Table of band gap and ionisation energy for films with (110) faces

The band gap and ionisation energy shown for these 8 films with (110) faces come from HSE06 calculations run in VASP. Relaxation of the crystal structures was done first, with LDA.

```
crystal       crystal structure                     film  band gap (eV)  ionisation energy (eV)
TiO2(110)              I4_1/amd                    5.3 Å          4.455                     8.2
ZnSe(110)           zinc blende                    7.9 Å          3.144                     6.3
BeSe(110)           zinc blende                    5.4 Å          2.627                     6.7
InCuTe2(110)              I-42d                    4.3 Å          1.753                     5.3
CdO(110)            zinc blende                   14.2 Å          1.318                     6.6
InSb(110)                     –  14 Å, Sb at the surface          1.256                     4.9
LuYN2(110)               P4/mmm                    7.1 Å          1.228                     3.7
AlSb(110)           zinc blende                   10.8 Å          1.106                     5.3
```

TiO2(110) has the highest ionisation energy in the table (8.2 eV). The lowest belongs to LuYN2(110) (3.7 eV). Crystals with a higher ionisation energy tend to have a larger band gap, though not in every case. Compared with InSb(110), AlSb(110) has the higher ionisation energy (5.3 eV against 4.9 eV) and still the smaller band gap (1.106 eV against 1.256 eV).